Table of Fermi velocity and maximum zone-centre phonon frequency without LO shift for crystals that contain silicon

In this exercise we work with 8 crystals that contain silicon, whose Fermi velocity and maximum zone-centre phonon frequency without LO shift were computed at the PBE level in GPAW. Only the mean atomic mass was obtained without calculation, simply from the formula.

```
crystal	mean atomic mass (u)	mean Fermi velocity (×10⁵ m/s)	max. phonon at Γ, no LO shift (cm⁻¹)
HfCoSi (half-Heusler)	89	1.775	258
Zr2Si (R-3m)	70	2.801	370
BaSi (Cmcm)	83	3.358	322
WSiC2 (R3m)	59	3.364	768
ZrSi (Cmmm)	60	4.291	318
YSi (Cmcm)	58	4.339	334
Si2GeC (P-4m2)	35	4.798	609
Si2GeC (P3m1)	35	4.954	696
```

Reading down the column, WSiC2 has the highest maximum zone-centre phonon frequency without LO shift, 768 cm⁻¹, and HfCoSi the lowest, 258 cm⁻¹. Mean atomic mass and maximum zone-centre phonon frequency without LO shift tend to move in opposite directions here, a higher mean atomic mass mostly coming with a lower maximum zone-centre phonon frequency without LO shift.

Against the tendency, WSiC2 combines a higher mean atomic mass than Si2GeC (P-4m2) (59 u against 35 u) with a maximum zone-centre phonon frequency without LO shift that is higher (768 cm⁻¹ against 609 cm⁻¹). If only the 3 crystals that contain carbon are taken, the mean maximum zone-centre phonon frequency without LO shift is 691 cm⁻¹. Without them it is 320 cm⁻¹. For WSiC2 the mean atomic mass is 59 u, for YSi it is 58 u, nearly equal. Their maximum zone-centre phonon frequency without LO shift, however, is 768 cm⁻¹ and 334 cm⁻¹ respectively.